# Crystals of four elements: minimum optical phonon frequency, maximum zone-centre phonon frequency without LO shift and Poisson's ratio

This data set contains 9 crystals of four elements. For each, UPET with PET-MAD-S 1.6 provides the calculated minimum optical phonon frequency, maximum zone-centre phonon frequency without LO shift and Poisson's ratio.

```
crystal	structure	min. optical phonon at Γ (cm⁻¹)	max. phonon at Γ, no LO shift (cm⁻¹)	Poisson's ratio
In4B4As3P5	Pmm2	45.07	648.0	0.2717
Zn2HgTe2S	P3m1	27.65	264.4	0.3155
WMoSiB	P3m1	183.35	683.6	0.2554
GaBSbAs	R3m	76.13	614.8	0.2096
Zr4Te3SeS4	R3m	58.41	313.4	0.2519
In2CuAsS2	I-4m2	50.89	302.7	0.3209
Zn4HgSe2S3	Cm	21.47	328.9	0.3147
GaIn2Sb2P	Cm	52.20	332.4	0.2719
NbMo3C2N2	Pm	147.45	631.3	0.2447
```

The minimum optical phonon frequency and the Poisson's ratio tend to move in opposite directions: a higher minimum optical phonon frequency usually comes with a lower Poisson's ratio. The tendency does not hold for WMoSiB and GaBSbAs. Although WMoSiB has a higher minimum optical phonon frequency (183.35 cm⁻¹, against 76.13 cm⁻¹ for GaBSbAs), its Poisson's ratio of 0.2554 is higher than the 0.2096 of GaBSbAs.